### Crystals of space group P4/mmm that contain oxygen: density and minimum direct gap

Values of density and minimum direct gap for 12 crystals of space group P4/mmm that contain oxygen are given below. They were computed with the unnamed plane-wave code using r2SCAN.

<table>
<tr><th>crystal</th><th>density (g/cm³)</th><th>minimum direct gap (eV)</th></tr>
<tr><td>MgHfAl2O6</td><td>6.2</td><td>3.68</td></tr>
<tr><td>SrHfAl2O6</td><td>6.9</td><td>3.25</td></tr>
<tr><td>Y2ScAlO6</td><td>5.1</td><td>2.93</td></tr>
<tr><td>Ba2NaTa3O10</td><td>6.8</td><td>2.93</td></tr>
<tr><td>KNaTa2O6</td><td>6.9</td><td>2.87</td></tr>
<tr><td>ScPb2SbO6</td><td>8.4</td><td>2.77</td></tr>
<tr><td>RbCa2Nb3O10</td><td>4.4</td><td>2.53</td></tr>
<tr><td>Sr3HfTi2O9</td><td>6.0</td><td>2.47</td></tr>
<tr><td>Ba2TaInO6</td><td>7.7</td><td>2.41</td></tr>
<tr><td>Ba2SrSn3O9</td><td>6.9</td><td>2.36</td></tr>
<tr><td>Ce3HfO8</td><td>7.9</td><td>2.20</td></tr>
<tr><td>Ba2InPO6</td><td>6.5</td><td>1.91</td></tr>
</table>

The largest value of minimum direct gap belongs to MgHfAl2O6 (3.68 eV), the smallest to Ba2InPO6 (1.91 eV). In this table, density does not follow minimum direct gap in any clear way. Mean minimum direct gap: 3.29 eV for the 3 crystals that contain aluminium, 2.49 eV for the rest.